**Outward shift of the neighbours, defect formation energy and gap between filled and empty levels of point defects in crystals that contain silicon**

The table below gives the calculated outward shift of the neighbours, defect formation energy and gap between filled and empty levels of 10 point defects in crystals that contain silicon, obtained with r2SCAN in VASP.

| crystal | crystal structure | defect | mean outward shift of neighbours (Å) | defect formation energy (eV) | gap between filled and empty levels (eV) |
|---|---|---|---|---|---|
| Si4Ge3 | Cm | Ge-on-Si antisite (site 4 of 8), cell of 28 atoms | 0.037 | −0.009 | 0.72 |
| Si13Ge3 | R3m | Si-on-Ge antisite (site 3 of 3), cell of 32 atoms | −0.031 | 0.030 | 0.67 |
| Si7Ge | Pm | Ge-on-Si antisite (site 1 of 7), cell of 32 atoms | 0.035 | 0.049 | 0.49 |
| SiC | P6_3mc | C vacancy (site 1 of 3), cell of 47 atoms | 0.048 | 4.091 | 0.30 |
| Si3Sn | P-4m2 | Si vacancy (next to 2 Si and 2 Sn), cell of 31 atoms | −0.466 | 1.971 | 0.13 |
| Ti2Si3C5 | P3m1 | C vacancy (site 2 of 5), cell of 29 atoms | −0.012 | 3.107 | 0.00 |
| Si2Sn3 | Cm | Sn vacancy (site 3 of 6), cell of 29 atoms | −0.643 | 2.240 | 0.00 |
| Si7Sn | P-43m | Sn vacancy, cell of 31 atoms | −0.238 | 3.561 | 0.00 |
| SiGe2SnO8 | Cmmm | Ge vacancy, cell of 23 atoms | 0.112 | 11.567 | 0.00 |
| SiGe | I-4m2 | Ge vacancy (next to 2 Ge and 2 Si), cell of 29 atoms | −0.318 | 3.517 | 0.00 |

In most cases a crystal with a higher defect formation energy has a smaller gap between filled and empty levels. Not every pair fits. The C vacancy in SiC has a defect formation energy of 4.091 eV and the Sn vacancy in Si2Sn3 one of 2.240 eV, yet the gap between filled and empty levels of the C vacancy in SiC (0.30 eV) is larger than that of the Sn vacancy in Si2Sn3 (0.00 eV). The 4 crystals that contain tin have a mean gap between filled and empty levels of 0.03 eV, against 0.36 eV for the rest. Only neutral defects are considered, and atoms are exchanged with the pure elements.